The table below lists the formation energy and Fermi velocity of 9 crystals of space group Fm-3m, all calculated with PBEsol in VASP 6.6.1.

| crystal | formation energy (eV/atom) | mean Fermi velocity (×10⁵ m/s) |
|---|---|---|
| Cu3Si | -0.06 | 10.983 |
| InSn3 | 0.01 | 10.702 |
| InW3 | 0.57 | 4.036 |
| InMo3 | 0.37 | 3.830 |
| Fe3Sn | 0.04 | 3.319 |
| GaFe3 | -0.12 | 2.593 |
| EuAu3 | -0.53 | 2.392 |
| Zr3Sn | -0.27 | 2.304 |
| EuPt3 | -0.39 | 1.829 |

The formation energy ranges from -0.53 eV/atom for EuAu3 to 0.57 eV/atom for InW3. The formation energy and the Fermi velocity largely go together in this set: a higher formation energy usually comes with a higher Fermi velocity. Compare InMo3 and Cu3Si. InMo3 has the higher formation energy, 0.37 eV/atom against -0.06 eV/atom, yet the Fermi velocity of InMo3, at 3.830 ×10⁵ m/s, is lower than the 10.983 ×10⁵ m/s of Cu3Si. Averaged over the 3 crystals that contain indium, the formation energy is 0.32 eV/atom. For the remaining crystals it is -0.22 eV/atom.